# Crystals that contain titanium, calculated Young's modulus and bulk modulus

Below are Young's modulus and bulk modulus of 15 crystals that contain titanium. All values were calculated with PET-MAD-S 1.6 in UPET.

\begin{tabular}{lrrr}
\hline
crystal & structure & Young's modulus (GPa) & bulk modulus (GPa) \\
\hline
HfTi2TaN4 & Pmm2 & 456.69 & 238 \\
TiMoN2 & C2/m & 406.66 & 266 \\
Ti2Ta2CN3 & Pmm2 & 389.09 & 273 \\
Ti2NbCN2 & Imm2 & 369.05 & 259 \\
Zr3HfTiN5 & Cm & 332.93 & 213 \\
Zr2Ti2NbN5 & C2/m & 332.76 & 232 \\
Ti2Al2CN & Imm2 & 268.82 & 168 \\
Ti4AlInN2 & P-3m1 & 250.31 & 138 \\
TiNbO4 & Pmn2\_1 & 233.46 & 219 \\
TiNbAl6 & P4/mmm & 217.14 & 110 \\
HfTiSi2Ge2 & C2 & 201.64 & 116 \\
HfTiV2Zn12 & I4/mmm & 148.52 & 108 \\
Ti3Al11W2 & P4mm & 148.12 & 118 \\
TiVZn6 & P4/mmm & 142.78 & 107 \\
TiZn & CsCl type & 81.12 & 114 \\
\hline
\end{tabular}

A higher bulk modulus is mostly found in crystals whose Young's modulus is higher. Compare TiNbAl6 and Ti3Al11W2: the Young's modulus is higher for TiNbAl6 (217.14 GPa, against 148.12 GPa), but the bulk modulus is lower (110 GPa, against 118 GPa).